### Crystals that contain niobium: densities

Below are 11 crystals that contain niobium. Their densities were calculated using r2SCAN as implemented in GPAW 26.7.0. The mean atomic mass column is derived from the formula and is not a result of the runs.

```
crystal             mean atomic mass (u)  density (g/cm³)
NbPtIrW (Pmm2)                     166.0           17.724
HfTa2NbV2C4 (Pm)                    78.3           10.613
Nb6InPb (Pm-3)                     109.9            9.655
Ta3Nb2VAs3P3 (C2)                   91.4            9.297
TaNbP2 (P1)                         84.0            8.780
Nb2GeC (R-3m)                       67.6            7.721
TiNbAl3Co3 (R-3m)                   49.8            6.199
K2TaNbO6 (Amm2)                     44.8            5.800
Ti3Nb3Al2C4 (P3m1)                  43.7            5.550
TaNb2VO10 (Pm)                      41.3            5.089
NbS (zinc blende)                   62.5            5.062
```

At the top end, NbPtIrW reaches a density of 17.724 g/cm³, and at the bottom end NbS has 5.062 g/cm³. Crystals with a higher mean atomic mass tend to have a higher density as well. One exception is Ta3Nb2VAs3P3, whose mean atomic mass of 91.4 u is higher than the 78.3 u of HfTa2NbV2C4, whilst its density, 9.297 g/cm³, is lower than 10.613 g/cm³. The lower density of Ta3Nb2VAs3P3 comes from the room its atoms occupy, 16.3 Å³ per atom against 12.3 Å³ for HfTa2NbV2C4, which outweighs their greater mass. NbS and K2TaNbO6 are a further exception: NbS has the higher mean atomic mass (62.5 u against 44.8 u), yet its density is lower (5.062 g/cm³ against 5.800 g/cm³). More room per atom explains it: NbS has 20.5 Å³ and K2TaNbO6 only 12.8 Å³, so NbS is less dense in spite of its heavier atoms. Calculations of this kind do not show whether all of these crystals can be made, and some exist only on paper.